Survey of crystals of three elements: longitudinal speed of sound and volume per atom

For 12 crystals of three elements, the longitudinal speed of sound and volume per atom were calculated with SevenNet-0, using SevenNet 0.13.0. The table collects the results.

| crystal | structure | longitudinal speed of sound (km/s) | volume per atom (Å³) |
|---|---|---|---|
| WMoN2 | Cc | 6.705 | 10.369 |
| Ge2SnN4 | R3m | 6.701 | 11.455 |
| VSn3O8 | Immm | 6.583 | 12.001 |
| TaSiC2 | P6_3mc | 6.085 | 12.234 |
| NiCu5O8 | R-3m | 5.412 | 10.263 |
| TaCo6Ge6 | P6/mmm | 4.999 | 13.065 |
| BaSrO4 | Pmmn | 4.813 | 15.916 |
| HfCu2Si2 | I4/mmm | 4.676 | 14.241 |
| Ca3ZnSe4 | Pm-3m | 4.521 | 24.824 |
| MnCo2Sn3 | Imma | 4.487 | 18.000 |
| TiTaW2 | P2/m | 4.225 | 16.630 |
| BaTiTe3 | P6_3/mmc | 2.396 | 32.084 |

Of all entries, WMoN2 shows the highest longitudinal speed of sound and BaTiTe3 the lowest longitudinal speed of sound. The longitudinal speed of sound and the volume per atom tend to move in opposite directions: a higher longitudinal speed of sound usually comes with a smaller volume per atom. Compare Ge2SnN4 with NiCu5O8: a higher longitudinal speed of sound for Ge2SnN4 (6.701 km/s against 5.412 km/s) comes with a larger volume per atom (11.455 Å³ against 10.263 Å³).